Table of density of states near the Fermi level, change in volume per atom and distance to the site's neighbours for point defects in crystals that contain silver

Calculated values of density of states near the Fermi level, change in volume per atom and distance to the site's neighbours are given for 19 point defects in crystals that contain silver. All calculations were carried out in VASP 6.6.1 at the PBEsol level.

| crystal | crystal structure | defect | DOS within 0.4 eV of the Fermi level (states/eV per atom) | change in volume (%) | mean distance to neighbours (Å) |
|---|---|---|---|---|---|
| CuAgSn | I4/mmm | 25% Zn | 0.34 | -3.86 | 2.731 |
| InAg2Sn | P4/mmm | 25% Al | 0.35 | -2.64 | 2.971 |
| In4Ag3 | Amm2 | 25% Cd | 0.32 | -2.55 | 3.059 |
| LiAg3 | I4/mmm | 4.17% Ni | 0.31 | -1.57 | 2.756 |
| AlAg | P3m1 | 25% Zn | 0.32 | -1.44 | 2.804 |
| Cu2AgSn | P-6m2 | Ge-doped, cell of 32 atoms | 0.41 | -1.28 | 2.484 |
| Ag5Pb2O6 | P-31m | N-doped, cell of 26 atoms | 0.09 | -0.89 | 2.148 |
| ZrAg5Sn2 | Pmm2 | Cd-doped, cell of 32 atoms | 0.43 | -0.53 | 2.948 |
| Al4Ag | P-6m2 | Si-doped, cell of 40 atoms | 0.38 | -0.42 | 2.838 |
| TiAg | P4/nmm | Li-doped, cell of 32 atoms | 0.57 | -0.31 | 2.877 |
| Li3Ag3Sn2 | Pmmm | Au-doped, cell of 32 atoms | 0.30 | 0.15 | 2.919 |
| TiAg3 | Cu3Au type | 12.5% Hf | 1.14 | 0.84 | 2.904 |
| Al3Cu3AgPt5 | P2/m | 20% Au | 0.28 | 1.67 | 2.747 |
| Cu2AgPt | Pmm2 | 25% Mn | 0.40 | 1.90 | 2.685 |
| NiCu3Ag2Sn2 | Amm2 | 25% Bi | 0.38 | 2.65 | 2.894 |
| Al2CoAg | P4/mmm | 25% Ge, −2.4% biaxial strain in the (001) plane | 0.47 | 2.82 | 2.424 |
| Al4Co2NiAg | Pmmm | 25% Au | 0.45 | 4.76 | 2.599 |
| Ag3Sb | Pmmn | 8.33% Pb | 0.30 | 6.20 | 3.155 |
| CuAg | P4/nmm | 25% Cd | 0.28 | 7.37 | 2.760 |

The densities of states near the Fermi level range from 0.09 states/eV per atom for N-doped Ag5Pb2O6 to 1.14 states/eV per atom for TiAg3 with 12.5% Hf. When the density of states near the Fermi level is compared with the change in volume per atom across the table, no systematic trend emerges.